# Crystals with the cubic perovskite structure with their computed elastic constant C11 and minimum direct gap

We calculated the elastic constant C11 and minimum direct gap for 12 crystals with the cubic perovskite structure using PBE in VASP, and the results are gathered in the table.

```
crystal  C11 (GPa)  minimum direct gap (eV)
LiCdF3       113.8                      4.3
CsCdF3        94.0                      4.1
CaHfO3       357.2                      4.0
LaAlO3       329.3                      3.6
BaZrO3       290.2                      3.4
CsCaH3        48.4                      3.2
CsPbF3        80.9                      2.9
RbHgF3        85.2                      2.6
GeSiO3       317.5                      2.5
HfPbO3       321.5                      2.5
GeSnO3       282.6                      2.4
PbZrO3       294.6                      2.4
```

There is no clear trend linking the minimum direct gap to the elastic constant C11 in this set. The elastic constant C11 spans a range from 48.4 GPa for CsCaH3 up to 357.2 GPa for CaHfO3, which mark the lowest and highest values in the set. The 7 crystals that contain oxygen have a mean elastic constant C11 of 313.3 GPa. The others average 84.5 GPa.